### Calculated effective hole mass and band gap of crystals that contain tin

We calculated the effective hole mass and band gap of 10 crystals that contain tin with PBEsol, using VASP, and collected the results in this table.

| crystal | structure | hole mass (mₑ) | band gap (eV) |
|---|---|---|---|
| Sr3Hf2SnO9 | P4/mmm | 1.28 | 3.04 |
| ZrHfSn2Pb4O12 | Amm2 | 0.63 | 2.32 |
| BaSrHfSnO6 | P4/mmm | 1.58 | 1.93 |
| HfSnCO | R3m | 0.45 | 1.85 |
| Hf2SnPbO6 | Amm2 | 0.50 | 1.67 |
| Ca2SiSnP4 | I-4 | 0.42 | 1.17 |
| In2SnO5 | Pnma | 1.52 | 0.96 |
| Mg2SnS3 | P-3m1 | 0.43 | 0.93 |
| Zn2GeSnN4 | Pc | 0.30 | 0.78 |
| Si4GeSn | P-1 | 0.16 | 0.37 |

On the whole, a larger band gap goes along with a larger effective hole mass in this table. HfSnCO doesn't follow this tendency: its band gap is larger than that of In2SnO5 (1.85 eV against 0.96 eV), yet its effective hole mass is smaller (0.45 mₑ against 1.52 mₑ). The mean effective hole mass is 0.99 mₑ across the 6 crystals that contain oxygen, compared with 0.33 mₑ across the others. At 1.58 mₑ, the effective hole mass of BaSrHfSnO6 is the largest effective hole mass here. The smallest effective hole mass is that of Si4GeSn, at 0.16 mₑ.